Density and mean nearest-neighbour distance across crystals of two elements

This table brings together 17 crystals of two elements and reports their density and mean nearest-neighbour distance, which we compute with MACE-MPA-0+D3(BJ) in MACE 0.3.16. The mean atomic mass in the table follows from the formula and not from the calculations.

| crystal | structure | mean atomic mass (u) | density (g/cm³) | mean nearest-neighbour distance (Å) |
|---|---|---|---|---|
| TiO2 | P6_222 | 26.62 | 2.214 | 1.8191 |
| AlP | wurtzite | 28.98 | 2.378 | 2.3591 |
| CaB6 | Pm-3m | 14.99 | 2.533 | 1.8378 |
| Si3N4 | I-43d | 20.04 | 3.474 | 1.7452 |
| Al2O3 | R-3 | 20.39 | 3.765 | 1.8511 |
| GeP | C2/m | 51.80 | 4.150 | 2.3559 |
| In2S3 | P6_1 | 65.16 | 4.278 | 2.4696 |
| GaSe | P6_3mc | 74.35 | 4.996 | 2.4493 |
| In2Se3 | P6_1 | 93.31 | 5.447 | 2.6051 |
| CdSe2 | Pa-3 | 90.12 | 6.071 | 2.5266 |
| Ga2O3 | R-3 | 37.49 | 6.080 | 1.9222 |
| PtI2 | P2_1/c | 149.63 | 8.056 | 2.6248 |
| Ta2O5 | Cm | 63.13 | 8.072 | 1.9494 |
| Gd2O3 | P-3m1 | 72.50 | 8.544 | 2.3075 |
| RuGe | P2_13 | 86.85 | 10.184 | 2.4757 |
| PtO2 | P6_3mc | 75.69 | 10.324 | 2.0473 |
| HfO2 | Pca2_1 | 70.16 | 10.530 | 2.0677 |

The density and the mean atomic mass mostly rise together in this table. HfO2 and In2Se3 run against this trend: HfO2 has the higher density (10.530 g/cm³ against 5.447 g/cm³), yet its mean atomic mass is lower, 70.16 u against 93.31 u. The volume per atom explains why In2Se3 is less dense than HfO2 although its atoms are heavier: 28.4 Å³ for In2Se3, against 11.1 Å³ for HfO2. For PtI2 the density is 8.056 g/cm³ and for Ta2O5 it is 8.072 g/cm³, almost the same, but the mean atomic mass reaches 149.63 u and 63.13 u respectively.